# Volume per atom and density calculated for crystals that contain germanium

The 8 crystals that contain germanium in the table below were treated with rev-vdW-DF2 in VASP 6.6.1, and their calculated volume per atom and density are listed. The column for mean atomic mass requires no calculation, since it is fixed by the formula of each crystal. Calculations of this kind do not show whether all of these crystals can be made, and some of them exist only on paper.

| crystal | structure | mean atomic mass (u) | volume per atom (Å³) | density (g/cm³) |
|---|---|---|---|---|
| GeSnSe3S | Pm | 77 | 23.7 | 5.4 |
| MgGe2 | rutile | 57 | 25.3 | 3.7 |
| SiGe | zinc blende | 50 | 21.9 | 3.8 |
| Zr2Si3GeC4 | R3m | 39 | 13.8 | 4.7 |
| SiGeS4 | I4_1/a | 38 | 21.5 | 2.9 |
| Si6Ge2SnC5 | R3m | 35 | 14.3 | 4.1 |
| Si3Ge3N8 | R-3m | 30 | 9.2 | 5.3 |
| ZnAl2GeO6 | P-6m2 | 29 | 10.6 | 4.5 |

Of the crystals considered, MgGe2 has the largest volume per atom, at 25.3 Å³, whereas Si3Ge3N8, at 9.2 Å³, has the smallest. Broadly speaking, the volume per atom follows the mean atomic mass: where one is higher, the other is usually larger. The comparison of GeSnSe3S with MgGe2 runs counter to this trend. Although GeSnSe3S has the higher mean atomic mass of the two (77 u against 57 u), its volume per atom is smaller (23.7 Å³ against 25.3 Å³).